Crystals that contain copper, with calculated volume per atom, formation energy and density

MACE 0.3.16 was used to calculate the volume per atom, formation energy and density of 7 crystals that contain copper with MACE-MPA-0, and the results were entered in the table. The mean atomic mass came from the formula alone and needed no calculation.

```
crystal,structure,volume per atom (Å³),formation energy (eV/atom),mean atomic mass (u),density (g/cm³)
CoCuAs4,P-1,17.780,-0.05,70,6.6
TaAl8CuRh2,Cmmm,17.763,-0.31,56,5.2
Zn4Cu4AsP3,P-43m,15.847,-0.06,57,6.0
Cr4FeCuS8,F-43m,17.419,-0.59,42,4.0
In2Ni2CuAg,Amm2,17.953,0.01,86,8.0
Cu5Ag3O4,C2,15.152,-0.39,59,6.4
Al8CoCu3,C222,14.557,-0.24,39,4.4
```

The crystals with the higher mean atomic mass generally also had the larger volume per atom. Not every crystal followed this tendency. Cu5Ag3O4, with a mean atomic mass of 59 u, had a higher mean atomic mass than TaAl8CuRh2 (56 u), yet its volume per atom of 15.152 Å³ was smaller than the 17.763 Å³ of TaAl8CuRh2. In2Ni2CuAg showed the largest volume per atom in the table (17.953 Å³), while the smallest volume per atom, 14.557 Å³, was found for Al8CoCu3.